A look at minimum direct gap, formation energy and density in crystals of four elements

What follows are the calculated minimum direct gap, formation energy and density of 15 crystals of four elements. The method was PBE, and the program was VASP 6.6.1.

<table>
<tr><th>crystal</th><th>minimum direct gap (eV)</th><th>formation energy (eV/atom)</th><th>density (g/cm³)</th></tr>
<tr><td>Tl2SnAs2S6 (P-3)</td><td>1.136</td><td>-0.31</td><td>4.9</td></tr>
<tr><td>Al3InAs2P2 (Fmm2)</td><td>1.471</td><td>-0.47</td><td>3.6</td></tr>
<tr><td>SnPb5Se2S4 (C2/m)</td><td>0.286</td><td>-0.52</td><td>7.2</td></tr>
<tr><td>YGeSbS4 (I-4m2)</td><td>0.347</td><td>-0.80</td><td>4.1</td></tr>
<tr><td>HfPtSe2S2 (Imm2)</td><td>0.521</td><td>-0.83</td><td>7.2</td></tr>
<tr><td>ZnCdRh4O8 (F-43m)</td><td>0.748</td><td>-0.89</td><td>7.1</td></tr>
<tr><td>SrZrAg2Se4 (Cmm2)</td><td>1.173</td><td>-1.01</td><td>5.7</td></tr>
<tr><td>Na3YMgSe4 (P-43m)</td><td>2.295</td><td>-1.13</td><td>3.1</td></tr>
<tr><td>GaInSnO5 (P2/m)</td><td>1.236</td><td>-1.68</td><td>5.9</td></tr>
<tr><td>ZrSn2Pb3O9 (P-3m1)</td><td>2.686</td><td>-1.74</td><td>8.5</td></tr>
<tr><td>LaYBr3Cl3 (P-6)</td><td>3.384</td><td>-2.18</td><td>4.2</td></tr>
<tr><td>Li2TaVO6 (R-3)</td><td>1.544</td><td>-2.46</td><td>5.6</td></tr>
<tr><td>Ba3Zr2SnO9 (P4/mmm)</td><td>2.626</td><td>-2.93</td><td>6.3</td></tr>
<tr><td>YScSi2O7 (C2)</td><td>4.821</td><td>-3.21</td><td>3.7</td></tr>
<tr><td>KLaHf2O6 (Fm-3m)</td><td>2.651</td><td>-3.22</td><td>7.4</td></tr>
</table>

Of all the crystals here, YScSi2O7 has the largest minimum direct gap, at 4.821 eV. SnPb5Se2S4 has the smallest, at 0.286 eV. Crystals with a higher formation energy tend to have a smaller minimum direct gap. Al3InAs2P2 and ZnCdRh4O8 go against this tendency. Al3InAs2P2 has the higher formation energy, -0.47 eV/atom against -0.89 eV/atom. Yet its minimum direct gap is larger, 1.471 eV against 0.748 eV. On average, the minimum direct gap is 0.573 eV for the 4 crystals that contain sulfur. For the rest, it is 2.240 eV.